Calculations with PBEsol, run in VASP 6.6.1, supplied the mean nearest-neighbour distance and heat capacity at 300 K of the 11 crystals that contain lead collected in the table below. Unlike the other columns, the mean atomic mass needs no calculation of this kind, since it comes straight from the formula.

\begin{tabular}{lrrr}
\hline
crystal & mean nearest-neighbour distance (Å) & isobaric heat capacity at 300 K (J/(K·mol of atoms)) & mean atomic mass (u) \\
\hline
Ba3PbF8 (Pm-3m) & 2.599 & 24.20 & 64.3 \\
Sc3PbC (Pm-3m) & 2.442 & 22.27 & 70.8 \\
Ca3PbSe4 (Pm-3m) & 2.972 & 24.55 & 80.4 \\
LaAgPb2 (P4/nmm) & 3.131 & 25.93 & 165.3 \\
MgPb2S3 (P-3m1) & 2.795 & 24.55 & 89.1 \\
Mg8SiPb3 (Pm-3m) & 2.845 & 24.04 & 70.3 \\
Pb3Te2S (P-3m1) & 3.095 & 25.50 & 151.5 \\
SnPbSe2 (R-3m) & 2.997 & 25.42 & 121.0 \\
SrPb3S4 (Pm-3m) & 2.959 & 25.04 & 104.7 \\
Ge3PbO8 (Immm) & 1.916 & 18.73 & 46.1 \\
Ag3Pb (Cu3Au type) & 3.006 & 26.39 & 132.7 \\
\hline
\end{tabular}

Broadly speaking, a higher heat capacity at 300 K goes hand in hand with a higher mean atomic mass in this table. Not every crystal follows suit. Although Ba3PbF8 exceeds Sc3PbC in heat capacity at 300 K, with 24.20 J/(K·mol of atoms) against 22.27 J/(K·mol of atoms), its mean atomic mass of 64.3 u is lower than that of Sc3PbC, which is 70.8 u. Of all the crystals listed, Ag3Pb has the highest heat capacity at 300 K, namely 26.39 J/(K·mol of atoms), and Ge3PbO8 the lowest, namely 18.73 J/(K·mol of atoms).